Crystals that contain silicon: density, density of states near the Fermi level and mean nearest-neighbour distance

For 9 crystals that contain silicon, density, density of states near the Fermi level and mean nearest-neighbour distance were computed with r2SCAN, using GPAW, and are collected below. The column for mean atomic mass is fixed by each formula and was not calculated.

```
crystal     structure  density (g/cm³)  DOS within 0.2 eV of the Fermi level (states/eV per atom)  mean atomic mass (u)  mean nearest-neighbour distance (Å)
CrMoSiC           R3m            6.677                                                       0.78                    47                                2.149
WSiC2           P-4m2            8.286                                                       0.66                    59                                1.947
Ti2V2Si3Ge       Pmmm            5.240                                                       0.59                    44                                2.540
CoNiSiGe         Pmm2            7.602                                                       0.52                    55                                2.352
Si2Sn          I4/mmm            4.930                                                       0.45                    58                                2.641
Ta3Si2Ge4          C2           10.578                                                       0.36                    99                                2.608
SrZnSi3          I4mm            4.074                                                       0.29                    47                                2.658
TaWSi3Ge         Amm2           10.028                                                       0.23                    87                                2.654
PdIrSi2        Pmn2_1           10.132                                                       0.16                    89                                2.395
```

Of all entries, CrMoSiC comes out with the highest density of states near the Fermi level (0.78 states/eV per atom) and PdIrSi2 with the lowest density of states near the Fermi level (0.16 states/eV per atom). As a rule, though with exceptions, the mean nearest-neighbour distance is smaller in crystals whose density of states near the Fermi level is higher. An exception is Si2Sn against PdIrSi2. Its density of states near the Fermi level is higher (0.45 states/eV per atom against 0.16 states/eV per atom), yet its mean nearest-neighbour distance is larger (2.641 Å against 2.395 Å).